**Calculated values of band gap, mean nearest-neighbour distance, electron affinity and surface energy for films that contain oxygen**

This table holds calculated values, not measured ones: the band gap, mean nearest-neighbour distance, electron affinity and surface energy of 11 films that contain oxygen, obtained with PBEsol in the unnamed code.

```
crystal           crystal structure    film  band gap (eV)  mean nearest-neighbour distance (Å)  electron affinity (eV)  surface energy (J/m²)
GeO2(0001)                   P3_221  19.0 Å          3.354                                 1.75                     5.0                  0.603
ScGaCu2O4(11-20)              P-3m1   4.6 Å          0.804                                 1.85                     3.6                  1.117
Ti2GeSnO8(001)                 Immm   9.8 Å          1.378                                 1.89                     5.8                  0.773
Al2Ga2SiO8(001)                C2/m   7.5 Å          1.577                                 1.79                     5.1                  1.470
InCu3O2(0001)                  R-3m  13.0 Å          0.259                                 1.93                     4.0                  0.092
ScHfTaO6(100)                P4_2nm   9.6 Å          3.653                                 1.95                     4.1                  1.227
MgO(110)                  rock salt  22.3 Å          2.205                                 2.08                     2.5                  2.331
Nb2O5(010)                     Pmmn  19.3 Å          1.132                                 1.86                     4.7                  0.724
CsRbO2(100)                    Imm2   6.3 Å          0.677                                 2.15                     1.3                  0.415
CaSnO3(11-20)                   R-3  11.0 Å          2.330                                 2.08                     4.0                  1.203
HfO2(001)                      Pbca  15.2 Å          3.668                                 2.05                     3.6                  1.732
```

On the whole, the band gap is larger where the surface energy is higher, though not in every case. Compare ScGaCu2O4(11-20) with GeO2(0001). Although ScGaCu2O4(11-20) has the higher surface energy, 1.117 J/m² against 0.603 J/m², its band gap of 0.804 eV is smaller than that of GeO2(0001), 3.354 eV.